For 16 crystals that contain lead the table gives minimum direct gap and volume per atom. The numbers were calculated with PBE, run in CP2K.

| crystal | minimum direct gap (eV) | volume per atom (Å³) |
|---|---|---|
| Zn3PbTe2Se2 (R3m) | 0.16 | 31.530 |
| Au2PbS3 (Cc) | 0.36 | 35.044 |
| Pb2SbBr (P3m1) | 0.67 | 40.171 |
| CdPb3Se4 (C2/m) | 0.79 | 28.644 |
| PbSe (P6_3/mmc) | 1.09 | 37.010 |
| HfPbSO2 (Pmm2) | 1.48 | 17.632 |
| BaSrTiPbO6 (Pmm2) | 1.50 | 15.030 |
| TaPb2BiO6 (Pmm2) | 1.85 | 17.858 |
| NbPb2AsO6 (Amm2) | 1.91 | 16.106 |
| PbBiClO2 (Cmcm) | 2.02 | 20.785 |
| La2TiPbO6 (R-3) | 2.22 | 15.429 |
| Zr2HfPb3O9 (Cmmm) | 2.40 | 14.656 |
| PbBIF4 (F-43m) | 2.81 | 18.105 |
| SrZrSnPbO6 (I-4) | 3.10 | 14.315 |
| SrZr2PbO6 (I-42m) | 3.38 | 14.497 |
| SrZrHfPbO6 (I-4) | 3.43 | 14.246 |

As the volume per atom goes up, the minimum direct gap mostly goes down. Compare PbBIF4 and BaSrTiPbO6. The volume per atom of PbBIF4 is larger (18.105 Å³ against 15.030 Å³), but its minimum direct gap is larger (2.81 eV against 1.50 eV). The mean volume per atom is 16.055 Å³ for the 10 crystals that contain oxygen and 31.751 Å³ for all the others.

Volumes from PBE are usually slightly larger than measured ones, and densities correspondingly slightly lower.